# Calculated distance to the site's neighbours and change in volume per atom: niobium-doped crystals that contain carbon

For each of 9 niobium-doped crystals that contain carbon, the table gives distance to the site's neighbours and change in volume per atom. These are PBEsol results obtained with the unnamed plane-wave code.

| crystal | crystal structure | defect | mean distance to neighbours (Å) | change in volume (%) |
|---|---|---|---|---|
| Ti6Ga2C | P4/mmm | Nb-doped, cell of 36 atoms | 2.841 | 0.1 |
| TiTaCN | R3m | Nb-doped, cell of 28 atoms | 2.204 | 0.0 |
| TiTaC | Imma | Nb-doped, cell of 24 atoms | 2.176 | 0.3 |
| Hf4TiC5 | R-3m | Nb-doped, cell of 30 atoms | 2.249 | −0.8 |
| WMo3C4 | Imm2 | Nb-doped, cell of 32 atoms | 2.220 | 0.6 |
| Hf3TiC4 | C2/m | Nb-doped, cell of 32 atoms | 2.248 | −0.7 |
| Hf2Ti3CN4 | R-3m | Nb-doped, cell of 40 atoms | 2.185 | 0.6 |
| Zr3TaC4 | Pm-3m | Nb-doped, cell of 32 atoms | 2.255 | −0.9 |
| SiC | zinc blende | Nb-doped, cell of 54 atoms | 2.028 | 1.2 |

Crystals with a larger distance to the site's neighbours mostly have a smaller change in volume per atom. Against the tendency: distance to the site's neighbours 2.841 Å for Nb-doped Ti6Ga2C and 2.249 Å for Nb-doped Hf4TiC5, change in volume per atom 0.1 % and −0.8 %. The change in volume per atom of Nb-doped Ti6Ga2C is thus larger despite its larger distance to the site's neighbours.

Although Nb-doped Hf4TiC5 and Nb-doped WMo3C4 are nearly equal in distance to the site's neighbours, at 2.249 Å and 2.220 Å, their change in volume per atom differs clearly, at −0.8 % and 0.6 %. Distance to the site's neighbours: maximum 2.841 Å (Nb-doped Ti6Ga2C), minimum 2.028 Å (Nb-doped SiC).